Calculations with PET-OMAD-S, performed in UPET 0.3.1, provide the mean nearest-neighbour distance and maximum zone-centre phonon frequency without LO shift of 11 crystals of space group I4/mcm, which are shown in the table.

| crystal | mean nearest-neighbour distance (Å) | max. phonon at Γ, no LO shift (cm⁻¹) |
|---|---|---|
| K4PbTe3 | 3.253 | 168 |
| KInTe2 | 3.028 | 183 |
| KInSe2 | 2.822 | 228 |
| LiInSe2 | 2.748 | 241 |
| InAgSe2 | 2.747 | 239 |
| InP | 2.715 | 304 |
| Ti5AlSb2 | 2.690 | 446 |
| MgPbS2 | 2.636 | 349 |
| Ti2Fe | 2.492 | 290 |
| Mn2P | 2.268 | 549 |
| Mn2B | 2.105 | 620 |

In this set, K4PbTe3 stands at the top in mean nearest-neighbour distance, with 3.253 Å, and Mn2B at the bottom, with 2.105 Å. A higher maximum zone-centre phonon frequency without LO shift usually goes together with a smaller mean nearest-neighbour distance in this table. A case that does not fit is that of Ti5AlSb2 and Ti2Fe. The maximum zone-centre phonon frequency without LO shift is 446 cm⁻¹ for Ti5AlSb2 and 290 cm⁻¹ for Ti2Fe, and the mean nearest-neighbour distance is 2.690 Å and 2.492 Å, so the crystal with the higher maximum zone-centre phonon frequency without LO shift here has the larger mean nearest-neighbour distance.